Computed effective electron mass, effective hole mass and band gap for a set of crystals of 5 elements

Listed below are 10 crystals of 5 elements and their effective electron mass, effective hole mass and band gap, each computed in GPAW with r2SCAN.

| crystal | structure | electron mass (mₑ) | hole mass (mₑ) | band gap (eV) |
|---|---|---|---|---|
| Cd4Hg2Te4SeS | C2 | 0.055 | 0.15 | 0.51 |
| Al3GaIn2Sb5As | Cm | 0.059 | 0.12 | 0.66 |
| Sr4AlGa3Si4H4 | P3m1 | 0.277 | 0.82 | 0.70 |
| Al7Ga2InSb6As4 | Pm | 0.104 | 0.21 | 0.77 |
| Mg3ZnCd4Te5Se3 | Pm | 0.144 | 0.39 | 1.43 |
| K2SnBiAsS6 | P3 | 0.611 | 1.06 | 1.46 |
| MgCdWGeO6 | R3 | 1.203 | 1.90 | 1.88 |
| Si4GeSn2PbO16 | Cm | 0.353 | 1.59 | 2.29 |
| Y2ScAl8InN12 | Cm | 0.436 | 1.47 | 3.26 |
| YTaSiGeO8 | I-4m2 | 1.926 | 2.58 | 3.91 |

The band gaps range from 0.51 eV for Cd4Hg2Te4SeS to 3.91 eV for YTaSiGeO8. In general, the band gap is larger where the effective hole mass is larger. A counterexample is MgCdWGeO6, whose effective hole mass (1.90 mₑ) is larger than that of Y2ScAl8InN12 (1.47 mₑ) but whose band gap (1.88 eV) is smaller than the value for Y2ScAl8InN12 (3.26 eV). The mean band gap is 2.69 eV among the 3 crystals that contain germanium and 1.26 eV among those that do not.